For 12 crystals that contain tungsten, the volume per atom, bulk modulus and elastic constant C11 were obtained from PET-OMat-S calculations carried out with UPET, and the results are collected in the following table. The mean atomic mass given in the table is derived from the composition rather than from the calculations.

| crystal | volume per atom (Å³) | mean atomic mass (u) | bulk modulus (GPa) | C11 (GPa) |
|---|---|---|---|---|
| MnWF6 (R-3) | 16.66 | 44 | 12 | 27.96 |
| Pd7W (Fm-3m) | 15.21 | 116 | 197 | 257.90 |
| TaV2W (Heusler) | 15.24 | 117 | 201 | 259.58 |
| LuW6Sn6 (P6/mmm) | 19.90 | 153 | 152 | 262.56 |
| HfWB (P3m1) | 14.84 | 124 | 186 | 331.88 |
| NbW (CsCl type) | 17.12 | 138 | 227 | 334.15 |
| W2MoO9 (P-3m1) | 14.19 | 51 | 210 | 388.67 |
| AlW2N (P6_3/mmc) | 12.92 | 102 | 242 | 400.15 |
| AlGaW6 (Pm-3) | 15.66 | 150 | 252 | 472.06 |
| WMo (CsCl type) | 15.98 | 140 | 273 | 474.50 |
| AlPtW6 (Pm-3) | 15.87 | 166 | 254 | 475.37 |
| Ta3VWC5 (R3m) | 10.67 | 84 | 319 | 536.33 |

As a rule, those crystals whose elastic constant C11 is higher also have a bulk modulus that is higher. Not every pair follows the trend. LuW6Sn6, whose elastic constant C11 is higher than that of Pd7W (262.56 GPa versus 257.90 GPa), has a bulk modulus of 152 GPa, which is lower than the 197 GPa found for Pd7W. HfWB and TaV2W also run against the tendency: the elastic constant C11 is higher for HfWB, at 331.88 GPa compared with 259.58 GPa, while the bulk modulus of HfWB, 186 GPa, is lower than that of TaV2W, 201 GPa.